**Table of mean nearest-neighbour distance and minimum optical phonon frequency for crystals that contain tellurium**

GPAW was used with PBE for all entries. The table holds mean nearest-neighbour distance and minimum optical phonon frequency. It covers 7 crystals that contain tellurium.

```
crystal     structure  mean nearest-neighbour distance (Å)  min. optical phonon at Γ (cm⁻¹)
GeSn2Te2Se      P-3m1                                 3.03                           -57.68
RbCuTe         P4/nmm                                 3.03                           -28.39
AlCuTe2          R-3m                                 2.82                            46.76
In2Te3           Imm2                                 2.80                            21.26
MgZn2HgTe4      P-4m2                                 2.73                            28.10
RuTe2            Pnnm                                 2.64                            98.91
Zn2TeSe          P3m1                                 2.53                            45.78
```

The minimum optical phonon frequency tends to go against the mean nearest-neighbour distance. Crystals whose mean nearest-neighbour distance is larger mostly have a minimum optical phonon frequency that is lower. Not every pair fits. AlCuTe2 has the larger mean nearest-neighbour distance, 2.82 Å compared with 2.73 Å for MgZn2HgTe4. Its minimum optical phonon frequency, 46.76 cm⁻¹, is higher than the 28.10 cm⁻¹ of MgZn2HgTe4. Among these crystals, RuTe2 has the highest minimum optical phonon frequency. GeSn2Te2Se has the lowest one.

This table has a convention worth knowing. Imaginary frequencies appear as negative values. When one shows up, the structure is not stable in this form.